This table brings together the lattice parameter a, formation energy and bulk modulus of 8 crystals with the rock-salt structure that contain selenium. The numbers come from calculations with PBE in VASP.

<table>
<tr><th>crystal</th><th>a (Å)</th><th>formation energy (eV/atom)</th><th>bulk modulus (GPa)</th></tr>
<tr><td>AsSe</td><td>5.59</td><td>0.12</td><td>71</td></tr>
<tr><td>InSe</td><td>5.93</td><td>−0.44</td><td>50</td></tr>
<tr><td>CdSe</td><td>5.74</td><td>−0.47</td><td>61</td></tr>
<tr><td>MgSe</td><td>5.50</td><td>−1.24</td><td>61</td></tr>
<tr><td>ScSe</td><td>5.48</td><td>−1.59</td><td>82</td></tr>
<tr><td>LaSe</td><td>6.10</td><td>−2.00</td><td>70</td></tr>
<tr><td>EuSe</td><td>6.10</td><td>−2.05</td><td>45</td></tr>
<tr><td>BaSe</td><td>6.68</td><td>−2.08</td><td>36</td></tr>
</table>

Among these crystals, ScSe has the highest bulk modulus, at 82 GPa, while BaSe has the lowest bulk modulus, at 36 GPa. As a rule, though not without exceptions, a crystal with a larger lattice parameter a in this table has a lower bulk modulus. An exception to this trend shows up with LaSe and InSe. Although LaSe has the larger lattice parameter a of the two (6.10 Å against 5.93 Å), its bulk modulus is higher, at 70 GPa against 50 GPa. Close in lattice parameter a (5.50 Å and 5.48 Å), MgSe and ScSe still end up well apart in bulk modulus (61 GPa and 82 GPa).